Crystals of space group C2: band gaps

Please find below the band gaps of 8 crystals of space group C2, which I calculated with PBE in VASP. The calculations used crystal structures that had previously been relaxed with LDA. The mean atomic mass is simply derived from the formula and is not a calculated result.

```
crystal,band gap (eV),mean atomic mass (u)
LaYTa2O8,4.12,59.8
Cu2SeO,0.00,55.5
Ba2SrCo3O6,0.00,52.9
LaYTaNbO8,3.85,52.5
LaLuNb2O8,3.58,52.3
Sc2AlGaIn2N6,2.28,41.7
V2ZnCdO7,2.31,35.6
Li2S3N2O3,0.36,18.6
```

Across these crystals, the band gap and the mean atomic mass vary without any clear relation to each other. I should add that these calculations say nothing about whether every one of these crystals can be made. Some are known only on paper.